Below are 15 crystals that contain magnesium with their density, minimum direct gap and volume per atom. The values come from calculations with r2SCAN, run in VASP 6.6.1. The calculations do not give the mean atomic mass. The formula does.

```
crystal,mean atomic mass (u),density (g/cm³),minimum direct gap (eV),volume per atom (Å³)
CsMgBr3 (P6_3/mmc),79.4,3.976,4.9,33.156
Mg2Ge3O8 (C2/m),30.3,4.870,4.4,10.346
MgC2 (I4/mmm),16.1,2.197,3.8,12.176
Mg4IBr7 (Cm),65.3,3.961,3.7,27.369
Mg2SeS (I-42d),39.9,2.726,3.6,24.309
KLaMgTeO6 (F-43m),42.6,5.746,3.4,12.308
MgZn2CdSi2O8 (C2),32.3,4.468,3.3,11.989
Mg2SiSnN4 (C2),31.4,4.296,2.8,12.147
MgZnO2 (I-42d),30.4,4.274,2.6,11.818
Mg2Zn2Se3S (Pm),56.0,3.946,2.4,23.585
Mg3Cd2Se2S3 (R3m),55.2,3.654,2.4,25.082
Mg2In2O5 (P6_3/mmc),39.8,5.103,2.2,12.952
Mg3PbS4 (R3m),51.0,3.363,1.9,25.205
MgZnSe2 (R-3m),61.9,5.237,1.2,19.630
Mg5Zn2Se7 (Immm),57.5,4.783,1.0,19.963
```

Crystals with a larger volume per atom mostly have a higher mean atomic mass. One exception is Mg3PbS4. It has a larger volume per atom than MgZnSe2 (25.205 Å³ against 19.630 Å³), but a lower mean atomic mass (51.0 u against 61.9 u). The volume per atom ranges from 10.346 Å³ for Mg2Ge3O8 to 33.156 Å³ for CsMgBr3. MgC2 and KLaMgTeO6 have nearly the same volume per atom, 12.176 Å³ and 12.308 Å³. Their mean atomic mass differs clearly: 16.1 u against 42.6 u.